### Static permittivity and lattice parameter a for crystals of space group R-3m that contain sulfur

The table below lists the static permittivity and lattice parameter a of 6 crystals of space group R-3m that contain sulfur, calculated at the r2SCAN level with the unnamed plane-wave code.

| crystal | static relative permittivity | a (Å) |
|---|---|---|
| RbLaS2 | 11.9 | 4.32 |
| KYS2 | 10.9 | 4.04 |
| KLuS2 | 10.9 | 3.95 |
| MgS2 | 8.3 | 3.94 |
| InAgS2 | 10.0 | 3.79 |
| AgGaS2 | 12.3 | 3.59 |

No clear trend links lattice parameter a with static permittivity across these crystals. KLuS2 and MgS2 are almost level on lattice parameter a, at 3.95 Å and 3.94 Å, yet the static permittivity is 10.9 for the one and 8.3 for the other.